Here we look at 8 crystals that contain phosphorus. For each one, the formation energy, volume per atom and band gap were computed with PBE, using SIESTA, and the results are collected in the table.

```
crystal	structure	formation energy (eV/atom)	volume per atom (Å³)	band gap (eV)
AlGa3P4	I-42m	-0.47	21.2	1.6
AsPO4	Cmcm	-1.54	12.5	1.3
Mg3AsP	Cmme	-0.45	23.3	0.5
AlGaIn2As3P	Pm	-0.34	26.1	0.3
Ta2Nb3P5	P-6m2	-1.00	16.0	0.0
Ga2SbP	P3m1	-0.20	25.8	0.0
Ca2InPO2	I4/mmm	-1.76	18.4	0.0
Ga2PN	P3m1	-0.26	16.4	0.0
```

The formation energy and the band gap do not follow each other in any clear way across these crystals.